The distance to the site's neighbours and density of states near the Fermi level of lanthanum-doped crystals

Here are 8 lanthanum-doped crystals with their distance to the site's neighbours and density of states near the Fermi level. Every value comes from an HSE06 calculation run in the unnamed plane-wave code.

```
crystal   crystal structure                      defect  mean distance to neighbours (Å)  DOS within 0.4 eV of the Fermi level (states/eV per atom)
TiN               rock salt  La-doped, cell of 54 atoms                           2.3293                                                      0.292
CaNbPd6              P4/mmm  La-doped, cell of 32 atoms                           2.9350                                                      0.166
MoN                  P6_3mc  La-doped, cell of 32 atoms                           2.3903                                                      0.301
MoP                 WC type  La-doped, cell of 36 atoms                           2.6523                                                      0.322
YC2                  I4/mmm  La-doped, cell of 24 atoms                           2.7163                                                      0.227
YB4                  P4/mbm  La-doped, cell of 40 atoms                           2.8446                                                      0.097
Ti                      hcp  La-doped, cell of 36 atoms                           3.0201                                                      0.728
Ba2Nb5O9             P4/mmm  La-doped, cell of 32 atoms                           2.8487                                                      0.136
```

In this set, the distance to the site's neighbours does not follow the density of states near the Fermi level in any obvious way. Of all the crystals here, La-doped Ti has the highest density of states near the Fermi level (0.728 states/eV per atom) and La-doped YB4 the lowest (0.097 states/eV per atom).